Calculated with PBEsol+U in VASP 6.6.1, the net spin moment per atom and band gap of 7 crystals that contain magnesium are set out below.

\begin{tabular}{lrr}
\hline
crystal & net moment per atom (μB) & band gap (eV) \\
\hline
MgMnTeSe (Pmm2) & 1.250 & 1.2 \\
MgCr2Se4 (spinel) & 0.857 & 0.6 \\
ErMg (CsCl type) & 1.595 & 0.0 \\
Mg2NiO3 (Immm) & 0.000 & 4.0 \\
MgCr4CdSe8 (F-43m) & 0.857 & 0.4 \\
MgCoF4 (Cmmm) & 0.500 & 3.0 \\
SrEuMg4Sb4 (P2/m) & 0.700 & 0.6 \\
\hline
\end{tabular}

The band gaps and net spin moments per atom broadly run in opposite directions: crystals with a larger band gap mostly show a smaller net spin moment per atom. One departure from the tendency involves MgMnTeSe and MgCr2Se4. Although MgMnTeSe has the larger band gap of the two, at 1.2 eV against 0.6 eV, its net spin moment per atom of 1.250 μB is larger than the 0.857 μB of MgCr2Se4. At 4.0 eV, the band gap of Mg2NiO3 is the largest in the table. The band gap of ErMg, at 0.0 eV, is the smallest.